Table of distance to the site's neighbours and substitution energy for platinum-doped crystals

Calculations with r2SCAN in the unnamed code give the distance to the site's neighbours and substitution energy of the 8 platinum-doped crystals listed below.

\begin{tabular}{lrrrr}
\hline
crystal & crystal structure & defect & mean distance to neighbours (Å) & substitution energy (eV) \\
\hline
ZnS & P6\_3mc & Pt-doped, cell of 32 atoms & 2.373 & 3.236 \\
Cu2ZnSnS4 & I-42m & Pt-doped, cell of 32 atoms & 2.349 & 2.429 \\
Cu2ZnSnSe4 & I-4 & Pt-doped, cell of 40 atoms & 2.450 & 1.742 \\
Os & hcp & Pt-doped, cell of 36 atoms & 2.734 & 0.383 \\
Ni2Ge & P6\_3/mmc & Pt-doped, cell of 36 atoms & 2.659 & 0.038 \\
NiSi & Pmmn & Pt-doped, cell of 32 atoms & 2.556 & -0.024 \\
Pd & fcc & Pt-doped, cell of 27 atoms & 2.763 & -0.129 \\
Ga5Ni & I4/mcm & Pt-doped, cell of 24 atoms & 2.647 & -0.858 \\
\hline
\end{tabular}

Crystals with a higher substitution energy mostly have a smaller distance to the site's neighbours. Pt-doped Os and Pt-doped NiSi go against the tendency. With 0.383 eV against -0.024 eV, the substitution energy of Pt-doped Os is higher, while its distance to the site's neighbours, 2.734 Å, is larger than that of Pt-doped NiSi, 2.556 Å.

Neutral defects only. The reference for exchanged atoms is the pure elements.